On the effective electron mass and volume per atom of crystals that contain oxygen

In the table that follows, 17 crystals that contain oxygen are listed together with their effective electron mass and volume per atom. These values were not measured but calculated, with PBEsol in VASP 6.6.1.

\begin{tabular}{lrr}
\hline
crystal & electron mass (mₑ) & volume per atom (Å³) \\
\hline
Zn2GeO3 (P3m1) & 0.80 & 13.13 \\
SrLa2ZrO6 (P2\_1/c) & 1.04 & 15.56 \\
HfW2SnN4O4 (Cm) & 0.96 & 13.74 \\
Al2Ag2S3O (C2) & 0.28 & 19.82 \\
Mg3BeO4 (I-42m) & 0.36 & 10.47 \\
Ba8Sb4H2O (I4/mmm) & 0.16 & 33.47 \\
Ba2NbBiO6 (I4/m) & 0.56 & 15.46 \\
MgZn2SnO4 (Cm) & 0.67 & 13.07 \\
TaNbAl2O8 (C2) & 3.06 & 9.40 \\
Ca2HfSnO6 (P4mm) & 0.42 & 13.43 \\
TeSeO4 (Ima2) & 0.46 & 15.35 \\
ZnAl4CdO8 (Amm2) & 0.31 & 9.10 \\
RbHf2GaO6 (P4/mmm) & 0.44 & 14.34 \\
Cs2BaV4O12 (P4/mmm) & 2.26 & 19.39 \\
Sr2Hf2TeO5 (I422) & 0.73 & 16.42 \\
ZrSiO4 (Pmn2\_1) & 0.83 & 10.26 \\
Sc3Ge2N3O4 (I-4m2) & 0.93 & 10.52 \\
\hline
\end{tabular}

The volume per atom ranged from 9.10 Å³ for ZnAl4CdO8 to 33.47 Å³ for Ba8Sb4H2O. The volume per atom and the effective electron mass did not show any clear connection here.